**Crystals with the zinc-blende structure: shear modulus, electronic permittivity and static permittivity**

The table lists the shear modulus, electronic permittivity and static permittivity of 6 crystals with the zinc-blende structure, which we calculate with PBEsol in the unnamed plane-wave code.

| crystal | shear modulus (GPa) | electronic relative permittivity | static relative permittivity |
|---|---|---|---|
| GaP | 53.1 | 10.632 | 12.63 |
| AlAs | 39.5 | 9.527 | 11.55 |
| AlP | 45.7 | 8.305 | 10.51 |
| SiC | 186.8 | 7.057 | 10.44 |
| GaN | 105.7 | 6.004 | 10.56 |
| AlN | 118.8 | 4.646 | 8.58 |

Where the shear modulus is higher, the electronic permittivity is usually lower. One exception involves GaP and AlAs. The shear modulus of GaP is higher (53.1 GPa against 39.5 GPa), but its electronic permittivity is higher (10.632 against 9.527). The shear modulus drops at every step of the series AlN 118.8 GPa, AlP 45.7 GPa, AlAs 39.5 GPa.